## Films that contain scandium: mean nearest-neighbour distance and surface energy

Below are 9 films that contain scandium with their mean nearest-neighbour distance and surface energy. All values are calculated: SevenNet-0+D3(BJ), run in SevenNet.

```
crystal          crystal structure    film  mean nearest-neighbour distance (Å)  surface energy (J/m²)
ScAl3N4(11-20)                P3m1   4.8 Å                                1.856                    2.1
Sc4AlN5(100)                  C2/m   4.5 Å                                1.982                    3.7
ScAlInN3(11-20)               P3m1   4.7 Å                                2.038                    2.4
Sc3Al2N5(100)                 C2/m  13.2 Å                                2.039                    3.0
Sc2GaN3(010)                  Immm   4.5 Å                                2.119                    1.4
Sc3InN4(100)                I4/mmm   9.0 Å                                2.198                    1.5
YScN2(110)                  P4/mmm   9.4 Å                                2.241                    1.4
ScCuS2(11-20)                 P3m1   7.5 Å                                2.292                    1.0
ScNiSb(110)           half-Heusler   4.3 Å                                2.486                    1.5
```

- The surface energy ranges from 1.0 J/m² for ScCuS2(11-20) to 3.7 J/m² for Sc4AlN5(100).
- A larger mean nearest-neighbour distance tends to go with a lower surface energy, though not in every case.
- Sc3Al2N5(100) and ScAl3N4(11-20) go against this. Sc3Al2N5(100) has the larger mean nearest-neighbour distance (2.039 Å against 1.856 Å), yet its surface energy is higher: 3.0 J/m² against 2.1 J/m².
- Crystals that contain aluminium (4 of them) show a mean surface energy of 2.8 J/m². The others show 1.4 J/m².